### Density and mean nearest-neighbour distance computed for crystals that contain gallium

Listed below are 11 crystals that contain gallium with their density and mean nearest-neighbour distance, as calculated with PBE in GPAW. Mean atomic masses were taken from the composition given by each formula and were not part of the calculated results.

| crystal | density (g/cm³) | mean atomic mass (u) | mean nearest-neighbour distance (Å) |
|---|---|---|---|
| GaInBi2 (P-4m2) | 6.85 | 150.63 | 2.8443 |
| TaGa (P6_3/mmc) | 9.22 | 125.34 | 2.5832 |
| GaMo4Te8 (F-43m) | 7.40 | 113.41 | 2.6472 |
| GaTe (CsCl type) | 6.55 | 98.66 | 3.1918 |
| AlGaInSb3 (Pmn2_1) | 5.01 | 96.13 | 2.7135 |
| GaAg2 (P-62m) | 9.14 | 95.15 | 2.7620 |
| HfTiGa4 (Pmmm) | 8.14 | 84.21 | 2.6491 |
| AlGaIn2Se6 (R3) | 5.53 | 80.02 | 2.6105 |
| AlGa3Co4 (Im-3m) | 8.18 | 58.99 | 2.4963 |
| Ga4AsP3 (P-43m) | 4.23 | 55.84 | 2.4179 |
| Al4GaBAs6 (Cm) | 4.02 | 53.17 | 2.3516 |

Of the crystals listed, GaTe had the largest mean nearest-neighbour distance, 3.1918 Å, and Al4GaBAs6 had the smallest mean nearest-neighbour distance, 2.3516 Å. A larger mean nearest-neighbour distance mostly went together with a higher mean atomic mass. Compared with TaGa, GaAg2 had a larger mean nearest-neighbour distance, 2.7620 Å against 2.5832 Å, but a lower mean atomic mass, 95.15 u against 125.34 u, contrary to the tendency. With a mean nearest-neighbour distance of 2.5832 Å, TaGa was close to AlGaIn2Se6 (2.6105 Å), but its mean atomic mass of 125.34 u differed clearly from the 80.02 u of AlGaIn2Se6.

Slightly too low densities were expected, since PBE usually gives volumes slightly larger than measured ones.